## Results for point defects in crystals that contain germanium: distance to the site's neighbours and change in volume per atom

Below: distance to the site's neighbours and change in volume per atom for 9 point defects in crystals that contain germanium, as calculated with PBEsol in VASP.

<table>
<tr><th>crystal</th><th>crystal structure</th><th>defect</th><th>mean distance to neighbours (Å)</th><th>change in volume (%)</th></tr>
<tr><td>MgGeN2</td><td>P3m1</td><td>Sn-doped, cell of 36 atoms</td><td>1.9617</td><td>1.80</td></tr>
<tr><td>Ge3PbO8</td><td>Immm</td><td>Sb-doped, cell of 24 atoms</td><td>2.0150</td><td>5.23</td></tr>
<tr><td>Si9Ge</td><td>R3m</td><td>B-doped, cell of 30 atoms</td><td>2.0905</td><td>−2.86</td></tr>
<tr><td>Sc2AgGeN4</td><td>P-6m2</td><td>In-doped, cell of 32 atoms</td><td>2.2263</td><td>0.87</td></tr>
<tr><td>Mn6Ni16Ge7</td><td>Fm-3m</td><td>Si-doped, cell of 29 atoms</td><td>2.2471</td><td>−0.96</td></tr>
<tr><td>Si2Ge</td><td>P-3m1</td><td>P-doped, +1% biaxial strain in the (0001) plane, cell of 24 atoms</td><td>2.3679</td><td>−1.44</td></tr>
<tr><td>Si4Ge3Sn</td><td>Pmm2</td><td>25% P, +4.5% biaxial strain in the (010) plane</td><td>2.4807</td><td>−0.92</td></tr>
<tr><td>Si3Ge4Sn</td><td>Pmm2</td><td>8.33% In</td><td>2.5665</td><td>1.76</td></tr>
<tr><td>Ti2SiGe</td><td>Cmmm</td><td>25% Nb</td><td>2.8126</td><td>2.36</td></tr>
</table>

The distance to the site's neighbours was largest for Ti2SiGe with 25% Nb (2.8126 Å) and smallest for Sn-doped MgGeN2 (1.9617 Å). Across these crystals, the distance to the site's neighbours showed no clear dependence on the change in volume per atom. The mean distance to the site's neighbours was 2.4636 Å among the 5 crystals that contain silicon and 2.1125 Å among the rest.